### Table of band gaps for crystals of space group R3m

I ran PBE0 calculations in VASP for 8 crystals of space group R3m, and the table collects the resulting band gaps. All structures used here come from an earlier relaxation with PBE. The mean atomic mass column comes from the chemical formula alone, not from the calculations.

| crystal | mean atomic mass (u) | band gap (eV) |
|---|---|---|
| Mg2Hg3SeS4 | 85.76 | 1.9 |
| LiCuBrCl | 46.46 | 3.8 |
| CdSiN2 | 42.13 | 1.1 |
| HfSeS | 96.51 | 1.7 |
| Si6SnPb | 61.80 | 0.6 |
| BaTiO3 | 46.64 | 4.7 |
| AlInSbP | 73.63 | 1.4 |
| Ge4SeS3 | 58.21 | 1.4 |

For these crystals, knowing the mean atomic mass does not help much in guessing the band gap. The largest band gap in the table belongs to BaTiO3 (4.7 eV), and the smallest to Si6SnPb (0.6 eV).